### Calculated mean nearest-neighbour distance and surface energy of films that contain silicon

Shown below are 10 films that contain silicon with their mean nearest-neighbour distance and surface energy. All values were calculated with PBE using Quantum ESPRESSO.

```
crystal          crystal structure    film  mean nearest-neighbour distance (Å)  surface energy (J/m²)
Zr2SiPb(100)                Pmn2_1   6.0 Å                                2.789                    1.3
WSi2(001)                   I4/mmm  15.7 Å                                2.582                    2.5
CaCu2Si2(100)               I4/mmm   6.1 Å                                2.489                    1.2
NbSi2(0001)                 P6_422   4.4 Å                                2.587                    2.1
Al2Si(10-10)             CdI2 type  22.2 Å                                2.706                    0.8
SiO2(110)                   rutile  12.0 Å                                1.739                    1.0
RuSi(001)                    P2_13   7.1 Å                                2.428                    2.1
CaAl2Si2(11-20)              P-3m1   4.2 Å                                2.574                    0.9
W3SiGe5(010)                  Fmm2  14.1 Å                                2.599                    1.6
TiSi2(001)                    Fddd   8.6 Å                                2.507                    1.9
```

Of the crystals in the table, WSi2(001) has the highest surface energy at 2.5 J/m², and Al2Si(10-10) has the lowest, at 0.8 J/m². In this table, the mean nearest-neighbour distance and the surface energy show no clear relation to each other.